The following 9 crystals of the CsCl type were calculated with PBE in Elk, and the table gives their Fermi velocities. All calculations used geometries relaxed beforehand with LDA. The mean atomic mass requires no calculation beyond the formula of each crystal.

| crystal | mean atomic mass (u) | mean Fermi velocity (×10⁵ m/s) |
|---|---|---|
| TaRu | 141 | 3.5 |
| HfRu | 140 | 7.0 |
| AlIr | 110 | 4.8 |
| NbRu | 97 | 3.4 |
| ZrRu | 96 | 6.8 |
| PdSi | 67 | 9.0 |
| AlRu | 64 | 5.8 |
| AlCo | 43 | 3.4 |
| AlNi | 43 | 7.5 |

The mean atomic mass of TaRu (141 u) is close to that of HfRu (140 u), while their Fermi velocities differ markedly: 3.5 ×10⁵ m/s against 7.0 ×10⁵ m/s. In these data the mean atomic mass is not a useful indicator of the Fermi velocity.